## Crystals of space group Pmm2: mean nearest-neighbour distance and density

Below are 11 crystals of space group Pmm2. Their mean nearest-neighbour distance and density come from calculations with vdW-DF-C09 in SIESTA 5.4.2. The mean atomic mass follows from the formula alone. It is not a result of the calculations.

<table>
<tr><th>crystal</th><th>mean atomic mass (u)</th><th>mean nearest-neighbour distance (Å)</th><th>density (g/cm³)</th></tr>
<tr><td>In2CuAg4Pd</td><td>104</td><td>2.8125</td><td>10.1</td></tr>
<tr><td>Ti2NbWSi4</td><td>61</td><td>2.6101</td><td>6.7</td></tr>
<tr><td>Nb3AlRhMo3</td><td>87</td><td>2.5826</td><td>9.1</td></tr>
<tr><td>Nb3AlCuMo3</td><td>82</td><td>2.5626</td><td>8.7</td></tr>
<tr><td>Nb3AlNiMo3</td><td>82</td><td>2.5490</td><td>8.7</td></tr>
<tr><td>TiAlCu6</td><td>57</td><td>2.5224</td><td>7.8</td></tr>
<tr><td>GaInAsP</td><td>73</td><td>2.4743</td><td>4.9</td></tr>
<tr><td>Al2GaInN4</td><td>37</td><td>1.8752</td><td>4.9</td></tr>
<tr><td>InBSbN</td><td>65</td><td>1.8605</td><td>5.9</td></tr>
<tr><td>GaBSbN</td><td>54</td><td>1.8001</td><td>5.4</td></tr>
<tr><td>AlBSbN</td><td>43</td><td>1.7844</td><td>4.5</td></tr>
</table>

Crystals with a higher density mostly have a larger mean nearest-neighbour distance as well. This is a trend, not a strict rule. Compare Nb3AlNiMo3 with Ti2NbWSi4. The density is higher for Nb3AlNiMo3 (8.7 g/cm³) than for Ti2NbWSi4 (6.7 g/cm³). But the mean nearest-neighbour distance of Nb3AlNiMo3 (2.5490 Å) is smaller than that of Ti2NbWSi4 (2.6101 Å). We can follow one element down its group: AlBSbN 1.7844 Å, GaBSbN 1.8001 Å, InBSbN 1.8605 Å. The mean nearest-neighbour distance grows from each crystal to the next. These calculations do not show whether all of these crystals can be made. Some of them exist only on paper.